## Formation energy and maximum atomic spin moment for a set of crystals of space group Cmmm

This table lists the formation energy and maximum atomic spin moment of 15 crystals of space group Cmmm. All values were calculated with r2SCAN in VASP. Not every crystal here is known to be makeable. These calculations cannot show that, and some of the entries exist only on paper.

| crystal | formation energy (eV/atom) | max. spin moment of an atom (μB) |
|---|---|---|
| Mn2Ni9Pt | −0.155 | 3.7 |
| VCdO3 | −1.790 | 1.1 |
| La3Sc2TiO9 | −3.635 | 0.5 |
| BaCr3O4 | −2.086 | 3.6 |
| Ta2CuO6 | −2.528 | 0.7 |
| V3WO8 | −2.603 | 1.7 |
| VW3O8 | −2.250 | 1.9 |
| TiTaO4 | −3.151 | 0.6 |
| GaFe5 | −0.072 | 2.8 |
| TiNbRu2O8 | −2.175 | 1.2 |
| HfTi2MoO8 | −3.134 | 1.5 |
| TiNbCr2O8 | −2.727 | 2.5 |
| NbVO4 | −2.825 | 1.8 |
| Ti3VO8 | −3.171 | 1.0 |
| ZnFe5 | 0.010 | 2.7 |

- The largest maximum atomic spin moment here is that of Mn2Ni9Pt, 3.7 μB, and the smallest is that of La3Sc2TiO9, 0.5 μB.
- As a rule, the maximum atomic spin moment is larger where the formation energy is higher. This is a tendency, not a strict law.
- VCdO3 and TiNbCr2O8 are an example where the tendency fails: the formation energy of VCdO3 is higher (−1.790 eV/atom against −2.727 eV/atom), and still its maximum atomic spin moment, 1.1 μB, is smaller than the 2.5 μB found for TiNbCr2O8.
- The mean maximum atomic spin moment is 1.5 μB among the 12 crystals that contain oxygen and 3.1 μB among the others.